Below are 11 single layers with their mean nearest-neighbour distance and band gap. We computed them with LDA, using VASP.

\begin{tabular}{lrr}
\hline
crystal & mean nearest-neighbour distance (Å) & band gap (eV) \\
\hline
Ga8Te3SeS4 & 2.42 & 1.089 \\
NbSeI2 & 2.55 & 0.559 \\
Al2SeS & 2.37 & 1.988 \\
TiPbBr6 & 2.54 & 1.403 \\
Fe4Se3S & 2.17 & 0.000 \\
CdPbTe2 & 2.83 & 0.912 \\
ZrHfSeO5 & 1.92 & 0.747 \\
Mo4Te2SeS5 & 2.44 & 1.467 \\
Ga4TeSeS2 & 2.40 & 1.318 \\
ZrSiTe & 2.75 & 0.000 \\
TiPtSeS3 & 2.36 & 0.719 \\
\hline
\end{tabular}

Of all crystals here, CdPbTe2 has the largest mean nearest-neighbour distance (2.83 Å) and ZrHfSeO5 the smallest mean nearest-neighbour distance (1.92 Å). We see no clear link between the band gap and the mean nearest-neighbour distance here.